**Table of ionisation energy and electron affinity for films with (11-20) faces**

Listed below are the ionisation energy and electron affinity of 19 films with (11-20) faces. All values were obtained from LDA calculations in CP2K 2026.2. The calculations used crystal structures that had been relaxed with PBE.

```
crystal,crystal structure,film,ionisation energy (eV),electron affinity (eV)
ZnCd2SeS2(11-20),P3m1,6.2 Å,5.97,4.3
YAlO3(11-20),R-3c,8.0 Å,6.75,3.0
Y2O3(11-20),P-3m1,11.0 Å,4.69,1.9
Al2Ga3Sb5(11-20),R3m,6.6 Å,4.89,4.8
Si3C(11-20),P3m1,3.4 Å,4.77,4.6
GaAlP2(11-20),P3m1,9.7 Å,5.76,4.2
ScInN2(11-20),R-3m,6.5 Å,4.67,4.6
YAlN2(11-20),R3m,6.8 Å,3.80,2.4
MgZnSeS(11-20),P3m1,10.1 Å,6.12,3.9
SiPbC2(11-20),P3m1,6.8 Å,5.07,4.9
Al3SbAsP(11-20),P3m1,6.2 Å,5.23,5.1
Al2AsP(11-20),R3m,9.9 Å,5.57,4.7
MgZnCdO3(11-20),P3m1,9.4 Å,5.46,4.8
Si2Ge3Sn(11-20),P3m1,"4.1 Å, H-capped",4.89,3.0
InCuO2(11-20),R-3m,10.1 Å,5.05,5.0
Al2Ga2SbAs3(11-20),R3m,10.4 Å,5.01,4.4
Al5SbAs3P(11-20),R3m,6.1 Å,5.23,5.1
SiSn(11-20),P3m1,"6.4 Å, H-capped",4.81,3.6
Al4GaAs5(11-20),R3m,6.1 Å,5.36,5.0
```

No clear relation between the electron affinity and the ionisation energy is apparent in this table. The 3 crystals that contain yttrium have a mean electron affinity of 2.4 eV, compared with 4.5 eV for the others.